Films with (11-20) faces: work function, surface energy, mean nearest-neighbour distance and band gap

This table gives calculated values of the work function, surface energy, mean nearest-neighbour distance and band gap for 14 films with (11-20) faces. The calculations were carried out with PBE in VASP 6.6.1.

| crystal | crystal structure | film | work function (eV) | surface energy (J/m²) | mean nearest-neighbour distance (Å) | band gap (eV) |
|---|---|---|---|---|---|---|
| In2SbAs(11-20) | R-3m | 4.1 Å | 4.687 | 0.3 | 2.72 | 0.00 |
| HfZnSb2(11-20) | R3m | 6.8 Å | 4.648 | 0.4 | 2.72 | 0.00 |
| Al2BiAs(11-20) | R3m | 6.4 Å | 4.728 | 0.5 | 2.55 | 0.00 |
| PtTe2(11-20) | CdI2 type | 10.1 Å | 4.785 | 0.7 | 2.63 | 0.00 |
| Li2IrReO6(11-20) | R-3 | 7.7 Å | 5.497 | 1.2 | 1.89 | 0.00 |
| TiNbN2(11-20) | P3m1 | 9.6 Å | 3.454 | 1.2 | 1.96 | 0.00 |
| RhAgO2(11-20) | R-3m | 4.7 Å | 4.496 | 1.3 | 2.02 | 0.00 |
| Al5Ni2(11-20) | R-3m | 4.3 Å | 4.408 | 1.3 | 2.49 | 0.00 |
| TiS(11-20) | WC type | 9.8 Å | 3.632 | 1.7 | 2.44 | 0.00 |
| CoCu(11-20) | WC type | 5.0 Å | 4.407 | 1.9 | 2.38 | 0.00 |
| FeNi(11-20) | R-3m | 8.8 Å | 4.295 | 2.2 | 2.44 | 0.00 |
| Co2Ir(11-20) | CdI2 type | 6.6 Å | 4.564 | 2.4 | 2.42 | 0.00 |
| Sc2TaNbN4(11-20) | P-6m2 | 7.7 Å | 3.418 | 2.8 | 2.10 | 0.00 |
| Zr4C3N(11-20) | R-3m | 8.3 Å | 3.325 | 3.1 | 2.23 | 0.00 |

The work function and the surface energy tend to move in opposite directions: most crystals with a larger work function have a lower surface energy. The comparison of Co2Ir(11-20) with TiNbN2(11-20) runs against this pattern. Although Co2Ir(11-20) has a larger work function (4.564 eV versus 3.454 eV), its surface energy of 2.4 J/m² is higher than that of TiNbN2(11-20) (1.2 J/m²). In this set, Zr4C3N(11-20) stands at the top in surface energy, with 3.1 J/m², and In2SbAs(11-20) at the bottom, with 0.3 J/m². Although TiNbN2(11-20) and Sc2TaNbN4(11-20) are almost equal in work function, at 3.454 eV and 3.418 eV, their surface energy differs markedly: 1.2 J/m² against 2.8 J/m².